Formation energy, maximum atomic spin moment and volume per atom across a set of crystals that contain tungsten

We calculated the formation energy, maximum atomic spin moment and volume per atom of 9 crystals that contain tungsten with PBE+U, running the calculations in VASP 6.6.1. The table gathers the results. Note the difference in origin: the mean atomic mass follows from the formula, not from the calculations.

| crystal | structure | formation energy (eV/atom) | max. spin moment of an atom (μB) | mean atomic mass (u) | volume per atom (Å³) |
|---|---|---|---|---|---|
| FeCo2WO6 | P1 | -1.67 | 4.3 | 45 | 10.96 |
| Na2VWO6 | Pnn2 | -2.30 | 1.0 | 38 | 12.35 |
| GdFe11W | Imm2 | -0.01 | 7.0 | 73 | 13.06 |
| CoNiW2O8 | C2/m | -1.89 | 2.7 | 51 | 13.07 |
| Ba3Cr2WO9 | P6_3/mmc | -2.80 | 2.9 | 56 | 13.76 |
| Ba2VWO6 | Fm-3m | -2.83 | 2.5 | 61 | 13.98 |
| Ba4CrW2O12 | R-3m | -2.76 | 2.2 | 61 | 14.11 |
| Mn4Al6WO16 | I-4 | -2.81 | 4.6 | 30 | 14.34 |
| Cs2VW3O12 | Cm | -2.36 | 1.0 | 59 | 15.65 |

There is a tendency here, though not a strict law. A larger volume per atom generally goes with a lower formation energy. Cs2VW3O12 and Ba2VWO6 run against this tendency. Cs2VW3O12 has the larger volume per atom of the two (15.65 Å³ and 13.98 Å³), while its formation energy is higher (-2.36 eV/atom and -2.83 eV/atom). For volume per atom, the table runs from 10.96 Å³ for FeCo2WO6 up to 15.65 Å³ for Cs2VW3O12.